Films that contain nickel, with computed mean nearest-neighbour distance and work function

Listed below are the mean nearest-neighbour distance and work function of 9 films that contain nickel. None of the values is taken from experiment: each was calculated with LDA, with GPAW used for the runs.

| crystal | crystal structure | film | mean nearest-neighbour distance (Å) | work function (eV) |
|---|---|---|---|---|
| NiAs2(100) | Pnnm | 7.0 Å | 2.2542 | 5.1 |
| NiGe(010) | Pnma | 6.9 Å | 2.2952 | 4.9 |
| NiPdSi2(010) | Pmn2_1 | 10.7 Å | 2.3112 | 4.9 |
| Co2NiGe2(11-20) | P3m1 | 3.8 Å | 2.3300 | 4.9 |
| NbNiSi(110) | half-Heusler | 5.9 Å | 2.3501 | 4.8 |
| FeNi4(001) | Immm | 6.1 Å | 2.3505 | 5.0 |
| MnAl2Ni(110) | P4/mmm | 3.9 Å | 2.4198 | 4.7 |
| In3Ni2(0001) | P-3m1 | 5.2 Å | 2.6174 | 4.6 |
| K2NiAs2(100) | Cmcm | 9.6 Å | 2.6455 | 3.2 |

The largest mean nearest-neighbour distance in the table is found for K2NiAs2(100), at 2.6455 Å, and the smallest mean nearest-neighbour distance for NiAs2(100), at 2.2542 Å. If the crystals are compared pairwise, the one with the larger mean nearest-neighbour distance mostly has the smaller work function. If FeNi4(001) is compared with NiGe(010), the tendency is seen to be reversed. The mean nearest-neighbour distance of FeNi4(001) (2.3505 Å) is larger than that of NiGe(010) (2.2952 Å), whereas its work function (5.0 eV) is larger than that of NiGe(010) (4.9 eV).